Listed here are 8 crystals that contain lead together with their bulk modulus, entropy at 298 K and mean nearest-neighbour distance, each obtained from a PET-OMAD-S calculation in UPET.

```
crystal            bulk modulus (GPa)  entropy at 298 K (J/(K·mol of atoms))  mean nearest-neighbour distance (Å)
YPb3 (Cu3Au type)               53.35                                     54                                 3.40
LaPb3S4 (Pm-3m)                 59.52                                     44                                 2.95
Ca3PbSe4 (Pm-3m)                51.88                                     40                                 2.97
Li2AgPb (F-43m)                 44.03                                     38                                 2.87
Ba3PbF8 (Pm-3m)                 58.74                                     35                                 2.61
Si3Pb (Fmm2)                    58.63                                     31                                 2.43
MoPbO4 (I4_1/a)                 70.13                                     27                                 1.92
Ge3PbO8 (Immm)                 189.74                                     18                                 1.92
```

Sorting the table by entropy at 298 K shows the mean nearest-neighbour distance changing in the same direction in most cases, if not in all. Not every pair follows it, however. For LaPb3S4 the entropy at 298 K is 44 J/(K·mol of atoms) and for Ca3PbSe4 it is 40 J/(K·mol of atoms), so LaPb3S4 has the higher entropy at 298 K, but its mean nearest-neighbour distance of 2.95 Å is smaller than the 2.97 Å found for Ca3PbSe4.